This table covers maximum zone-centre phonon frequency without LO shift, minimum optical phonon frequency and formation energy for 12 crystals of space group P4_2/mmc. The numbers come from calculations. They were run in VASP 6.6.1 with PBEsol. The atomic mass values are not results of the calculations. They follow from the composition in the formula.

| crystal | max. phonon at Γ, no LO shift (cm⁻¹) | mean atomic mass (u) | min. optical phonon at Γ (cm⁻¹) | formation energy (eV/atom) |
|---|---|---|---|---|
| ReW3 | 251.1 | 184 | 86.7 | 0.1303 |
| TaW3 | 250.2 | 183 | 102.4 | 0.0575 |
| CuSe | 254.0 | 71 | 111.0 | -0.0640 |
| CuS | 346.4 | 48 | 124.5 | -0.1540 |
| NiS | 421.6 | 45 | 147.9 | -0.3873 |
| TiH | 1460.3 | 24 | 195.5 | -0.4392 |
| PtS | 475.3 | 114 | 107.2 | -0.4554 |
| ZrH | 1347.5 | 46 | 144.4 | -0.4953 |
| PdO | 605.7 | 61 | 158.1 | -0.5351 |
| CuO | 542.4 | 40 | 175.7 | -0.6467 |
| NaO | 412.3 | 19 | -792.1 | -0.6954 |
| NiO | 670.9 | 37 | 216.1 | -0.9267 |

Compare the formation energy with the mean atomic mass. Crystals with a higher formation energy mostly have a higher mean atomic mass too. This is a tendency, not a rule. An exception is CuS compared with PtS. Its formation energy is higher: -0.1540 eV/atom versus -0.4554 eV/atom. Its mean atomic mass is lower: 48 u versus 114 u. Among these crystals, ReW3 has the highest formation energy. NiO has the lowest one. Split the table into two groups. The 4 crystals that contain oxygen have a mean formation energy of -0.7010 eV/atom. The rest average -0.2259 eV/atom. The table lists frequencies as negative numbers in some rows. By convention, a negative value marks an imaginary frequency. So the structure is not stable in this form.